The table lists the band gap and volume per atom of 8 crystals that contain lithium, calculated with vdW-DF-cx in SIESTA.

<table>
<tr><th>crystal</th><th>band gap (eV)</th><th>volume per atom (Å³)</th></tr>
<tr><td>LiI (wurtzite)</td><td>4.54</td><td>33.73</td></tr>
<tr><td>LiI (rock salt)</td><td>4.38</td><td>26.85</td></tr>
<tr><td>KLiSe (P4/nmm)</td><td>2.75</td><td>24.45</td></tr>
<tr><td>Li2O (Pn-3m)</td><td>2.58</td><td>12.68</td></tr>
<tr><td>Li4AgBr5 (I4/mmm)</td><td>1.88</td><td>21.24</td></tr>
<tr><td>Li4AgI5 (I4/mmm)</td><td>1.52</td><td>26.54</td></tr>
<tr><td>CaLi4HgSn2 (R-3m)</td><td>0.00</td><td>20.30</td></tr>
<tr><td>Li2CuSb (Heusler)</td><td>0.00</td><td>15.62</td></tr>
</table>

A larger volume per atom mostly goes with a larger band gap in this table. Li4AgI5 has a larger volume per atom than Li2O, 26.54 Å³ against 12.68 Å³. Its band gap is nevertheless smaller, 1.52 eV against 2.58 eV. Although LiI (rock salt) and Li4AgI5 are close in volume per atom (26.85 Å³ against 26.54 Å³), their band gaps are 4.38 eV and 1.52 eV.